Below are maximum atomic spin moment and distance to the site's neighbours of 10 point defects in crystals that contain cadmium, calculated with PBEsol using VASP.

| crystal | crystal structure | defect | max. spin moment of an atom (μB) | mean distance to neighbours (Å) |
|---|---|---|---|---|
| CdCl2 | – | 14.3% Sb, sheet | 0.3 | 2.82 |
| Mg3CdS4 | R3m | In-doped, −1.5% biaxial strain in the (111) plane, cell of 32 atoms | 0.2 | 2.62 |
| Ca3CdO4 | Cmmm | P-doped, cell of 32 atoms | 0.3 | 2.59 |
| MgCd2S3 | P3m1 | As-doped, cell of 24 atoms | 0.3 | 2.59 |
| Cr2CdS4 | spinel | 12.5% P | 2.8 | 2.39 |
| CdS | zinc blende | Fe-doped, cell of 32 atoms | 3.2 | 2.31 |
| Mg2Zn3Cd3O8 | P3m1 | 16.7% Au | 0.5 | 2.22 |
| Al4CdO7 | C2/c | 6.25% Hg | 0.2 | 2.18 |
| Mg4CdO5 | I-4m2 | 10% N | 0.5 | 2.05 |
| TiCd2SnO6 | R3 | Ga-doped, cell of 40 atoms | 0.1 | 2.02 |

Here the maximum atomic spin moment and the distance to the site's neighbours look unrelated. CdCl2 with 14.3% Sb tops the table in distance to the site's neighbours with 2.82 Å, while Ga-doped TiCd2SnO6 sits at the bottom with 2.02 Å.